This data set lists the maximum zone-centre phonon frequency without LO shift, elastic constant C44 and elastic constant C12 of 10 crystals that contain aluminium, all calculated with PBEsol+D3 in SIESTA.

| crystal | structure | max. phonon at Γ, no LO shift (cm⁻¹) | C44 (GPa) | C12 (GPa) |
|---|---|---|---|---|
| Al2TeSe | R3m | 459.24 | 10.8 | 22.27 |
| Al3SbAsP | P3m1 | 426.10 | 31.5 | 43.49 |
| AlTlAsP | R3m | 423.27 | 26.0 | 45.14 |
| Al2SeS | P6_3mc | 490.85 | 11.8 | 28.63 |
| AlN | rock salt | 489.30 | 316.5 | 154.23 |
| AlGaIn2O6 | P-6m2 | 734.93 | 99.5 | 149.63 |
| AlInBiP | P3m1 | 409.59 | 18.2 | 41.91 |
| Al2SbAs | P3m1 | 362.93 | 26.4 | 43.61 |
| AlP | zinc blende | 449.81 | 59.4 | 67.45 |
| Al4Se3S | P3m1 | 483.34 | 11.8 | 28.48 |

Of all entries, AlGaIn2O6 has the highest maximum zone-centre phonon frequency without LO shift, at 734.93 cm⁻¹, while Al2SbAs has the lowest maximum zone-centre phonon frequency without LO shift, at 362.93 cm⁻¹. The elastic constants C44 do not follow the maximum zone-centre phonon frequencies without LO shift in any clear way across this set. The maximum zone-centre phonon frequency without LO shift hardly separates AlN (489.30 cm⁻¹) from Al4Se3S (483.34 cm⁻¹), while the elastic constant C44 does: 316.5 GPa against 11.8 GPa.

Whether every crystal in this set can be made is not something these calculations reveal, and some of the structures exist only on paper.